Below are mean nearest-neighbour distance and formation energy of 12 crystals of space group Cc. None of the values is measured. They were computed in VASP with PBEsol. Unlike the other columns, the mean atomic mass is taken from the formula.

| crystal | mean atomic mass (u) | mean nearest-neighbour distance (Å) | formation energy (eV/atom) |
|---|---|---|---|
| BaPI | 98.4 | 2.8509 | −0.81 |
| MgCd3Te4 | 109.0 | 2.7991 | −0.48 |
| GaAl3As4 | 56.3 | 2.4568 | −0.40 |
| AlGaInAs3 | 72.7 | 2.4795 | −0.31 |
| ScAlAsP | 44.5 | 2.4386 | −0.63 |
| BiSbS3 | 85.4 | 2.5596 | −0.26 |
| Ga3InAs4 | 78.0 | 2.4679 | −0.26 |
| Si2Ge3Sn | 65.5 | 2.4377 | 0.04 |
| Al2GaSb3 | 81.5 | 2.6560 | −0.11 |
| Ag2GeS3 | 64.1 | 2.3018 | −0.23 |
| LiAsSe2 | 60.0 | 2.4701 | −0.56 |
| Al3GaP4 | 34.3 | 2.3638 | −0.53 |

Sorting by mean atomic mass roughly sorts by mean nearest-neighbour distance too. The crystals with a higher mean atomic mass mostly show a larger mean nearest-neighbour distance. Compare Ag2GeS3 with ScAlAsP. The mean atomic mass of Ag2GeS3 is higher, at 64.1 u against 44.5 u. The mean nearest-neighbour distance of Ag2GeS3 is smaller, at 2.3018 Å against 2.4386 Å. This breaks the trend. For mean nearest-neighbour distance, BaPI leads with 2.8509 Å. Ag2GeS3 comes last with 2.3018 Å.